### Crystals that contain carbon: densities of states near the Fermi level

For 8 crystals that contain carbon, densities of states near the Fermi level as calculated with PBE using CP2K 2026.2. Prior structure relaxation: PBEsol. Unlike the other columns, mean atomic mass follows directly from the formula.

| crystal | structure | mean atomic mass (u) | DOS within 0.2 eV of the Fermi level (states/eV per atom) |
|---|---|---|---|
| RuW3CN3 | P3m1 | 88.33 | 0.61 |
| YNi2B2C | I4/mmm | 39.99 | 0.46 |
| Nb2CS | P6_3/mmc | 57.47 | 0.41 |
| WMoC | I-4m2 | 97.27 | 0.40 |
| Ca3ZrAs2C | P-6m2 | 53.33 | 0.40 |
| Ta2NbC3 | I4/mmm | 81.81 | 0.28 |
| HfTa4C5 | C2/m | 96.23 | 0.26 |
| Si4C | C2/m | 24.87 | 0.07 |

Mean atomic mass shows no clear dependence on density of states near the Fermi level among these crystals. RuW3CN3 tops the table in density of states near the Fermi level with 0.61 states/eV per atom, and Si4C comes last with 0.07 states/eV per atom.

Not all crystals listed here are necessarily possible to make. Some exist only on paper, and calculations like these do not settle the question.